Calculated band gaps of crystals of space group Pm

Calculations with r2SCAN in GPAW gave the band gaps shown here. The set covers 11 crystals of space group Pm. The crystal structures were relaxed beforehand with rev-vdW-DF2. Mean atomic mass is a property of the formula, not an output of the calculations.

\begin{tabular}{lrr}
\hline
crystal & band gap (eV) & mean atomic mass (u) \\
\hline
Mo3TeO12 & 0.00 & 37.96 \\
HfWMo2Te7Se & 0.00 & 127.20 \\
Ge2BiSb3Te8 & 0.22 & 124.31 \\
Ge4AsS2Cl & 0.24 & 58.13 \\
Pb4Te2SeS & 0.65 & 149.38 \\
Mo4Te5Se3 & 0.76 & 104.89 \\
WMo3Te6S2 & 0.77 & 108.45 \\
Mo4Te7Se & 0.79 & 113.00 \\
SnPbSeS & 1.07 & 109.24 \\
Ge4SeS3 & 1.12 & 58.21 \\
WMoCl4O4 & 2.20 & 48.56 \\
\hline
\end{tabular}

No clear trend links the mean atomic mass to the band gap here. Mean band gap: 0.46 eV for the 7 crystals that contain tellurium, 1.16 eV for the others.